In this table, 12 crystals of four elements appear with their maximum zone-centre phonon frequency without LO shift, transverse speed of sound and bulk modulus. None of the numbers were measured. All were calculated with MACE-MPA-0 in MACE.

```
crystal     structure  max. phonon at Γ, no LO shift (cm⁻¹)  transverse speed of sound (km/s)  bulk modulus (GPa)
Li6BiSbO8          P2                                   644                             3.099               83.91
Ga3InB4O12        R32                                  1290                             3.866              169.04
AlGaB2As4       P-42m                                   401                             2.901               79.21
CrMoCN           P3m1                                   605                             4.325              347.41
ScInCu2S4      P222_1                                   338                             2.036               63.79
ScTaGa2Pd2     Pmc2_1                                   247                             2.139              136.06
BaSrSb2O6          Cm                                   602                             2.432              110.37
HfZn2SnO6      P2_1/c                                   704                             3.314              177.06
Ga2InB2Sb5        R3m                                   472                             1.997               54.05
HfTiVN3          P3m1                                   495                             3.803              244.52
KFeNiAs2        I-4m2                                   247                             1.988               41.94
Ga2BSbAs2       I-4m2                                   386                             2.180               64.32
```

Ga3InB4O12 and HfTiVN3 have nearly the same transverse speed of sound (3.866 km/s and 3.803 km/s) but clearly different maximum zone-centre phonon frequency without LO shift: 1290 cm⁻¹ against 495 cm⁻¹. On the whole, maximum zone-centre phonon frequency without LO shift follows transverse speed of sound: where the transverse speed of sound is higher, the maximum zone-centre phonon frequency without LO shift tends to be higher. One exception is CrMoCN: its transverse speed of sound is higher than that of HfZn2SnO6 (4.325 km/s against 3.314 km/s), yet its maximum zone-centre phonon frequency without LO shift is lower, at 605 cm⁻¹ against 704 cm⁻¹.